Calculations with PET-OMat-S in UPET 0.3.1 were carried out for 11 magnesium vacancies, and the resulting defect formation energy and outward shift of the neighbours are collected below.

| crystal | crystal structure | defect | defect formation energy (eV) | mean outward shift of neighbours (Å) |
|---|---|---|---|---|
| Mg2SeS | Cm | Mg vacancy (site 6 of 6), cell of 35 atoms | 4.960 | −0.238 |
| LiMg7 | P-6m2 | Mg vacancy (site 2 of 3), +0.5% biaxial strain in the (0001) plane, cell of 47 atoms | 0.792 | −0.018 |
| Mg2Zn3Te4Se | R3m | Mg vacancy (next to 4 Te), cell of 29 atoms | 3.024 | −0.261 |
| Mg2ZnO3 | Pmmm | Mg vacancy (site 1 of 3), cell of 47 atoms | 7.174 | 0.136 |
| CaMg4Hf | P-6m2 | Mg vacancy (site 2 of 3), cell of 35 atoms | 0.689 | −0.116 |
| MgZnO2 | Cm | Mg vacancy (site 1 of 2), cell of 35 atoms | 7.852 | 0.263 |
| Mg3Sb2 | C2/m | Mg vacancy (6-fold site), −2% biaxial strain in the (10-10) plane, cell of 29 atoms | 1.459 | 0.032 |
| Mg2Sn | antifluorite | Mg vacancy, cell of 23 atoms | 0.823 | −0.015 |
| Mg8SeS7 | P3m1 | Mg vacancy (site 4 of 8), cell of 47 atoms | 5.634 | 0.064 |
| Mg4ZnS5 | C2/m | Mg vacancy (site 1 of 2), cell of 29 atoms | 4.984 | 0.077 |
| MgSiN2 | Pna2_1 | Mg vacancy, cell of 31 atoms | 5.931 | 0.166 |

The outward shift of the neighbours is largest for the Mg vacancy in MgZnO2, with 0.263 Å, and smallest for the Mg vacancy in Mg2Zn3Te4Se, with −0.261 Å. A general tendency is seen: as the defect formation energy becomes higher, the outward shift of the neighbours mostly becomes larger too. One departure from this is found for the Mg vacancy in Mg2SeS compared with the Mg vacancy in Mg2Sn. The defect formation energy is higher for the Mg vacancy in Mg2SeS (4.960 eV against 0.823 eV), but the outward shift of the neighbours is smaller (−0.238 Å against −0.015 Å). The 3 crystals that contain selenium have a mean outward shift of the neighbours of −0.145 Å, the others one of 0.066 Å. All defects are taken as neutral. Their energies refer to exchange of atoms with the pure elements.